Here are 8 point defects in crystals that contain titanium with their density of states near the Fermi level, change in volume per atom and substitution energy. These values come from r2SCAN calculations run in VASP.

```json
[
  {"crystal": "TiBe12", "crystal structure": "I4/mmm", "defect": "Hf-doped, cell of 52 atoms", "DOS within 0.4 eV of the Fermi level (states/eV per atom)": 0.18, "change in volume (%)": 1.119, "substitution energy (eV)": -0.07},
  {"crystal": "ZrTiCN", "crystal structure": "P4mm", "defect": "Cl-doped, cell of 32 atoms", "DOS within 0.4 eV of the Fermi level (states/eV per atom)": 0.32, "change in volume (%)": 2.752, "substitution energy (eV)": 0.99},
  {"crystal": "ZrHfTiN3", "crystal structure": "Imm2", "defect": "C-doped, cell of 30 atoms", "DOS within 0.4 eV of the Fermi level (states/eV per atom)": 0.37, "change in volume (%)": 0.557, "substitution energy (eV)": 1.47},
  {"crystal": "HfTiC", "crystal structure": "Cmmm", "defect": "V-doped, cell of 24 atoms", "DOS within 0.4 eV of the Fermi level (states/eV per atom)": 0.52, "change in volume (%)": -1.072, "substitution energy (eV)": 0.37},
  {"crystal": "Zr3Ti2Si3", "crystal structure": "P6_3/mcm", "defect": "Hf-doped, cell of 32 atoms", "DOS within 0.4 eV of the Fermi level (states/eV per atom)": 0.53, "change in volume (%)": 0.981, "substitution energy (eV)": 0.22},
  {"crystal": "Ti3Co3SiGe2", "crystal structure": "P-6", "defect": "Al-doped, cell of 27 atoms", "DOS within 0.4 eV of the Fermi level (states/eV per atom)": 0.66, "change in volume (%)": 0.205, "substitution energy (eV)": 0.33},
  {"crystal": "Ti4As3", "crystal structure": "I-43d", "defect": "Si-doped, cell of 28 atoms", "DOS within 0.4 eV of the Fermi level (states/eV per atom)": 0.73, "change in volume (%)": -0.369, "substitution energy (eV)": 0.61},
  {"crystal": "Ti3In", "crystal structure": "P6_3/mmc", "defect": "Cd-doped, cell of 24 atoms", "DOS within 0.4 eV of the Fermi level (states/eV per atom)": 1.17, "change in volume (%)": -0.142, "substitution energy (eV)": 0.96}
]
```

In this set, Cd-doped Ti3In has the highest density of states near the Fermi level, 1.17 states/eV per atom, and Hf-doped TiBe12 the lowest, 0.18 states/eV per atom. Looking down the columns, crystals with a higher density of states near the Fermi level usually show a smaller change in volume per atom. Compare Al-doped Ti3Co3SiGe2 with V-doped HfTiC. Although Al-doped Ti3Co3SiGe2 has the higher density of states near the Fermi level, 0.66 states/eV per atom against 0.52 states/eV per atom, its change in volume per atom of 0.205 % is larger than that of V-doped HfTiC, -1.072 %. With a density of states near the Fermi level of 0.52 states/eV per atom for V-doped HfTiC and 0.53 states/eV per atom for Hf-doped Zr3Ti2Si3, the two are close in that respect, yet the change in volume per atom is quite different (-1.072 % versus 0.981 %).

The defects are neutral, and their energies are for atoms exchanged with the pure elements.